### Density, minimum direct gap and mean nearest-neighbour distance for a set of crystals that contain gallium

Calculations with GPAW at the PBEsol+D3(BJ) level furnish the density, minimum direct gap and mean nearest-neighbour distance of the 12 crystals that contain gallium collected in the following table. Unlike the other columns, the mean atomic mass is fixed by the formula alone and was not calculated.

```
crystal        structure  density (g/cm³)  minimum direct gap (eV)  mean atomic mass (u)  mean nearest-neighbour distance (Å)
LiGaO2              Cmmm            3.962                    2.692                  27.2                               1.8951
ZnGa2S4            P-42m            4.003                    2.092                  47.6                               2.2967
GaS             P6_3/mmc            4.098                    1.651                  50.9                               2.3323
GaP             wurtzite            4.156                    1.337                  50.3                               2.3531
Ga6AsP5             Pmm2            4.379                    1.381                  54.0                               2.3611
GaAlAs2           Pmc2_1            4.577                    1.089                  61.6                               2.4348
GaInP2             P-4m2            4.592                    1.038                  61.6                               2.4078
GaAlN2              P3m1            4.694                    2.826                  31.2                               1.9073
Al2GaSb3            P3m1            4.821                    0.684                  81.5                               2.6290
Ga8Te2Se3S3         P3m1            5.103                    0.547                  71.6                               2.4352
GaN          zinc blende            5.952                    1.666                  41.9                               1.9649
Ga2InN3             P3m1            6.423                    0.438                  49.4                               1.9829
```

There is a general tendency for the mean atomic mass to be higher in those crystals whose mean nearest-neighbour distance is larger. Compare ZnGa2S4 with Ga2InN3. With 2.2967 Å against 1.9829 Å, ZnGa2S4 has a larger mean nearest-neighbour distance, yet its mean atomic mass of 47.6 u is lower than the 49.4 u of Ga2InN3. No crystal in the table exceeds Al2GaSb3 in mean nearest-neighbour distance (2.6290 Å), and none falls below LiGaO2 (1.8951 Å).